# Table: maximum gap near the Fermi level and maximum atomic spin moment of point defects in crystals that contain germanium

Listed below are the maximum gap near the Fermi level and maximum atomic spin moment of 10 point defects in crystals that contain germanium, as calculated with PBEsol in GPAW.

<table>
<tr><th>crystal</th><th>crystal structure</th><th>defect</th><th>max. gap near the Fermi level (eV)</th><th>max. spin moment of an atom (μB)</th></tr>
<tr><td>Zr2SiGeO8</td><td>P-4m2</td><td>Al-doped, cell of 24 atoms</td><td>4.62</td><td>0.1</td></tr>
<tr><td>Zr3Ge3N8</td><td>R3</td><td>Ge vacancy, cell of 27 atoms</td><td>1.61</td><td>0.2</td></tr>
<tr><td>Ge3N4</td><td>I-43d</td><td>6.25% C</td><td>0.70</td><td>0.2</td></tr>
<tr><td>GeSnO4</td><td>Cmmm</td><td>F interstitial, cell of 25 atoms</td><td>1.07</td><td>0.4</td></tr>
<tr><td>CrGeTe3</td><td>–</td><td>25% Al, sheet</td><td>0.47</td><td>2.8</td></tr>
<tr><td>MgZnGe2O6</td><td>R3</td><td>Mg vacancy, cell of 39 atoms</td><td>2.96</td><td>0.1</td></tr>
<tr><td>GeO2</td><td>Pbcn</td><td>12.5% Ag</td><td>0.67</td><td>0.4</td></tr>
<tr><td>In2SiGeO7</td><td>Cm</td><td>16.7% Mg</td><td>2.50</td><td>0.2</td></tr>
<tr><td>Mg4SiGeO8</td><td>P3m1</td><td>Mg vacancy (site 2 of 2), cell of 27 atoms</td><td>3.68</td><td>0.2</td></tr>
<tr><td>Si3Ge3N8</td><td>P-6</td><td>N vacancy (next to 3 Si), cell of 27 atoms</td><td>2.14</td><td>0.1</td></tr>
</table>

- In most cases, the crystal with the larger maximum gap near the Fermi level has the smaller maximum atomic spin moment.
- The Mg vacancy in Mg4SiGeO8 and the N vacancy in Si3Ge3N8 go against this tendency. With a maximum gap near the Fermi level of 3.68 eV, the Mg vacancy in Mg4SiGeO8 is above the N vacancy in Si3Ge3N8 (2.14 eV), while the maximum atomic spin moment of the Mg vacancy in Mg4SiGeO8, 0.2 μB, is larger than that of the N vacancy in Si3Ge3N8, 0.1 μB.
- Looking at the maximum gap near the Fermi level column, the values range from 0.47 eV for CrGeTe3 with 25% Al up to 4.62 eV for Al-doped Zr2SiGeO8.
- If you take only the 4 crystals that contain silicon, the mean maximum gap near the Fermi level is 3.24 eV, compared with 1.25 eV for the rest.